Calculated volume per atom and minimum optical phonon frequency of crystals with the antifluorite structure

Below we give the volume per atom and minimum optical phonon frequency for 7 crystals with the antifluorite structure, as calculated with PBE+D3(BJ) in Quantum ESPRESSO 7.5.

| crystal | volume per atom (Å³) | min. optical phonon at Γ (cm⁻¹) |
|---|---|---|
| Li2O | 7.72 | 479.4 |
| Mg2Pb | 26.21 | 178.8 |
| Mg2Sn | 25.19 | 198.0 |
| Li2S | 14.39 | 362.6 |
| Rb2S | 38.13 | 84.3 |
| Na2S | 22.34 | 198.0 |
| K2S | 32.85 | 130.6 |

A larger volume per atom mostly goes with a lower minimum optical phonon frequency in this set.